### Calculated surface energy relative to the bulk and H2, electron affinity and minimum direct gap of films that contain silicon

Calculated values of surface energy relative to the bulk and H2, electron affinity and minimum direct gap are given below for 10 films that contain silicon. All calculations used PBEsol and were run in VASP.

\begin{tabular}{lrrrrr}
\hline
crystal & crystal structure & film & surface energy against bulk and H2 (J/m²) & electron affinity (eV) & minimum direct gap (eV) \\
\hline
SiSn(010) & Cm & 6.3 Å, H-capped & 0.2 & 3.48 & 1.187 \\
Si5Ge(010) & Imm2 & 11.6 Å, H-capped & 0.2 & 3.72 & 0.834 \\
Si2Ge3Sn(100) & I-4m2 & 8.1 Å, H-capped & 0.3 & 3.55 & 0.805 \\
Si5Sn(100) & I-4m2 & 7.9 Å, H-capped & 0.2 & 3.71 & 0.753 \\
SiGe(100) & Imm2 & 7.9 Å, H-capped & 0.2 & 3.46 & 1.113 \\
Si3Ge(010) & Pmc2\_1 & 13.4 Å, H-capped & 0.2 & 3.78 & 0.578 \\
Si2Sn(11-20) & P3m1 & 4.1 Å, H-capped & 0.2 & 3.05 & 1.956 \\
SiC(110) & zinc blende & 6.2 Å, H-capped & 0.0 & 2.82 & 2.334 \\
SiGe3(110) & C2/m & 3.8 Å, H-capped & 0.3 & 2.84 & 2.639 \\
SiGe4(100) & C2/m & 11.5 Å, H-capped & 0.4 & 3.66 & 1.077 \\
\hline
\end{tabular}

The data suggest that the minimum direct gap is generally smaller for crystals with a larger electron affinity. SiSn(010) and SiGe(100) are an exception: the electron affinity of SiSn(010) is larger (3.48 eV against 3.46 eV), but its minimum direct gap of 1.187 eV is larger than that of SiGe(100) (1.113 eV). Si3Ge(010) shows the largest electron affinity in the table, at 3.78 eV, whilst SiC(110) shows the smallest, at 2.82 eV.